This table records the calculated distance to the site's neighbours and substitution energy for 12 point defects in crystals that contain zinc. All calculations were done with PET-MAD-S 1.6 in UPET.

| crystal | crystal structure | defect | mean distance to neighbours (Å) | substitution energy (eV) |
|---|---|---|---|---|
| Mg2Zn3CdO6 | Cm | Li-doped, cell of 36 atoms | 1.9794 | 3.094 |
| ZnCdTeSe | Cm | Cu-doped, cell of 24 atoms | 2.5303 | 1.198 |
| ZnAg2SnS4 | I-4 | Pb-doped, cell of 32 atoms | 2.5342 | 1.058 |
| Lu6ZnSnC2 | P4/mmm | Si-doped, cell of 30 atoms | 2.5544 | 2.639 |
| ZnSnAsP | Pmm2 | Cd-doped, cell of 32 atoms | 2.5791 | 0.426 |
| Zn4Hg2Te3Se3 | P3m1 | Sb-doped, cell of 36 atoms | 2.5855 | 1.201 |
| ZnCu2SiTe4 | I-42m | Bi-doped, cell of 32 atoms | 2.6344 | 1.270 |
| Li4ZnAg2Ge | R3m | Si-doped, cell of 32 atoms | 2.6507 | 0.247 |
| ZnAu2SnTe4 | I-42m | In-doped, cell of 32 atoms | 2.8123 | -0.691 |
| Zn8Ag5 | I-43m | Cd-doped, cell of 26 atoms | 2.9063 | 0.148 |
| MgZn2 | cubic Laves | Hf-doped, cell of 24 atoms | 3.0105 | -0.330 |
| Mg5Zn | P2/m | Ag-doped, cell of 24 atoms | 3.0503 | -0.214 |

The highest substitution energy in the table was found for Li-doped Mg2Zn3CdO6 (3.094 eV), the lowest substitution energy for In-doped ZnAu2SnTe4 (-0.691 eV). Crystals with a larger distance to the site's neighbours mostly had a lower substitution energy. Bi-doped ZnCu2SiTe4 did not follow this tendency. Its distance to the site's neighbours was larger than that of Pb-doped ZnAg2SnS4 (2.6344 Å against 2.5342 Å), yet its substitution energy was higher, at 1.270 eV against 1.058 eV. Likewise, Cu-doped ZnCdTeSe had a substitution energy of 1.198 eV while Si-doped Lu6ZnSnC2 had one of 2.639 eV, which was higher, even though Si-doped Lu6ZnSnC2 had the larger distance to the site's neighbours (2.5544 Å against 2.5303 Å). We considered neutral defects only, and their energies assumed that atoms were exchanged with the pure elements.